**Table of maximum atomic spin moment and gap between filled and empty levels for a set of point defects in crystals that contain chlorine**

Here are 10 point defects in crystals that contain chlorine with their maximum atomic spin moment and gap between filled and empty levels. Every value was computed with r2SCAN+rVV10, and the runs were done in VASP. The geometries used here come from an earlier relaxation with r2SCAN.

| crystal | crystal structure | defect | max. spin moment of an atom (μB) | gap between filled and empty levels (eV) |
|---|---|---|---|---|
| Mg4AsBr3Cl2 | P-62m | Mg vacancy (next to 2 As and 3 Br), cell of 29 atoms | 0.36 | 1.462 |
| Ca2Br3Cl | Pm | Bi-doped, cell of 24 atoms | 0.44 | 1.395 |
| CaH2CClO3 | C2/m | Te-doped, cell of 32 atoms | 0.46 | 0.660 |
| YClO | P4/nmm | Cl vacancy, cell of 23 atoms | 0.07 | 0.553 |
| Rb2SnCl6 | Fm-3m | Bi-doped, cell of 36 atoms | 0.11 | 0.306 |
| Cs3P2Cl9 | P-3m1 | P vacancy, cell of 27 atoms | 0.24 | 0.000 |
| YBi2ClO4 | P4/mmm | S-doped, cell of 32 atoms | 0.36 | 0.000 |
| ZrBN2Cl | I-4m2 | O-doped, cell of 25 atoms | 0.28 | 0.000 |
| Na3ClO | Pm-3m | Se-doped, cell of 40 atoms | 0.14 | 0.000 |
| Li3ClO | Pm-3m | N-doped, cell of 40 atoms | 0.56 | 0.000 |

N-doped Li3ClO stands out with the largest maximum atomic spin moment in the table (0.56 μB), and the Cl vacancy in YClO has the smallest maximum atomic spin moment (0.07 μB). The maximum atomic spin moment does not follow the gap between filled and empty levels in any obvious way here.